## Computed values of static permittivity and Debye temperature for crystals that contain aluminium

Using PBE in Quantum ESPRESSO, the static permittivity and Debye temperature were calculated for 11 crystals that contain aluminium, and these values make up the table below.

```json
[
  {"crystal": "Al5GaN6", "structure": "P31m", "static relative permittivity": 8.93, "elastic Debye temperature (K)": 845.0},
  {"crystal": "ScAl5N6", "structure": "R3", "static relative permittivity": 10.13, "elastic Debye temperature (K)": 804.0},
  {"crystal": "ZnAl2O4", "structure": "spinel", "static relative permittivity": 9.47, "elastic Debye temperature (K)": 735.0},
  {"crystal": "AlF3", "structure": "R-3c", "static relative permittivity": 5.00, "elastic Debye temperature (K)": 623.3},
  {"crystal": "Al2B3As5", "structure": "C2", "static relative permittivity": 11.89, "elastic Debye temperature (K)": 511.6},
  {"crystal": "Al4AsP3", "structure": "Cm", "static relative permittivity": 10.71, "elastic Debye temperature (K)": 490.7},
  {"crystal": "Al4AsP3", "structure": "Amm2", "static relative permittivity": 10.70, "elastic Debye temperature (K)": 490.7},
  {"crystal": "Al3GaS6", "structure": "R3", "static relative permittivity": 18.73, "elastic Debye temperature (K)": 481.0},
  {"crystal": "Al4As3P", "structure": "P-43m", "static relative permittivity": 11.30, "elastic Debye temperature (K)": 413.8},
  {"crystal": "Al4As3P", "structure": "Amm2", "static relative permittivity": 11.30, "elastic Debye temperature (K)": 413.6},
  {"crystal": "AlAs", "structure": "zinc blende", "static relative permittivity": 11.62, "elastic Debye temperature (K)": 384.1}
]
```

Crystals with a higher static permittivity tend to have a lower Debye temperature, although this is a general tendency and not a strict rule. An example that breaks the trend is Al2B3As5, whose static permittivity of 11.89 is higher than the 11.30 of Al4As3P (P-43m), but whose Debye temperature of 511.6 K is higher than the 413.8 K of Al4As3P (P-43m). The crystals ScAl5N6 and AlF3 break the pattern as well, since ScAl5N6 combines the higher static permittivity of the two (10.13 vs. 5.00) with a higher Debye temperature (804.0 K vs. 623.3 K). The static permittivity ranges from 5.00 for AlF3, which has the lowest static permittivity, up to 18.73 for Al3GaS6, which has the highest static permittivity.